**Crystals of three elements, calculated volume per atom, density and maximum atomic spin moment**

Each row gives the volume per atom, density and maximum atomic spin moment of one of 7 crystals of three elements, as calculated with r2SCAN in the unnamed plane-wave code.

| crystal | structure | volume per atom (Å³) | density (g/cm³) | max. spin moment of an atom (μB) |
|---|---|---|---|---|
| LaNdS2 | P4/mmm | 24.920 | 5.785 | 3.3 |
| HoOs2Sn2 | I4/mmm | 21.535 | 12.072 | 3.8 |
| MnIn2F4 | I4/mmm | 17.230 | 4.964 | 4.2 |
| Fe2Co3Ag3 | P4mm | 13.761 | 9.233 | 3.2 |
| ThFe2H2 | P6/mmm | 12.172 | 9.434 | 2.5 |
| CePrH6 | P4/mmm | 9.980 | 5.971 | 2.1 |
| AlCo2O4 | spinel | 9.751 | 5.081 | 2.8 |

Of all entries, LaNdS2 has the largest volume per atom, at 24.920 Å³, and AlCo2O4 the smallest, at 9.751 Å³. The tendency is clear but not strict: a larger maximum atomic spin moment usually means a larger volume per atom. The tendency fails for MnIn2F4 and LaNdS2. Although MnIn2F4 has the larger maximum atomic spin moment (4.2 μB against 3.3 μB), its volume per atom is smaller (17.230 Å³ against 24.920 Å³).